I have now computed band gap and volume per atom for 11 crystals of space group R3m with LAK, running VASP 6.6.1, and the results are collected in the following table. I list the mean atomic mass for reference. It comes from the chemical formula, not from the calculations.

| crystal | band gap (eV) | mean atomic mass (u) | volume per atom (Å³) |
|---|---|---|---|
| Ga2O3 | 2.7 | 37.5 | 10.522 |
| CdHg3Se4 | 0.0 | 128.8 | 31.213 |
| ZnTlAsSe | 0.0 | 105.9 | 28.309 |
| Al2SbP | 1.0 | 51.7 | 25.450 |
| HfGeO3 | 4.1 | 59.8 | 14.241 |
| Al2O3 | 5.3 | 20.4 | 9.113 |
| ZrNbCN | 0.0 | 52.5 | 12.160 |
| HfTiPb2O6 | 3.1 | 73.7 | 13.597 |
| In2BiP | 0.0 | 117.4 | 33.712 |
| Ti3C2 | 0.0 | 33.5 | 12.454 |
| In2O3 | 1.2 | 55.5 | 13.867 |

Broadly, a crystal with a higher mean atomic mass also has a larger volume per atom in these results. The trend fails for HfTiPb2O6 and Al2SbP. HfTiPb2O6 leads in mean atomic mass, 73.7 u to 51.7 u, and yet its volume per atom of 13.597 Å³ is smaller than the 25.450 Å³ of Al2SbP.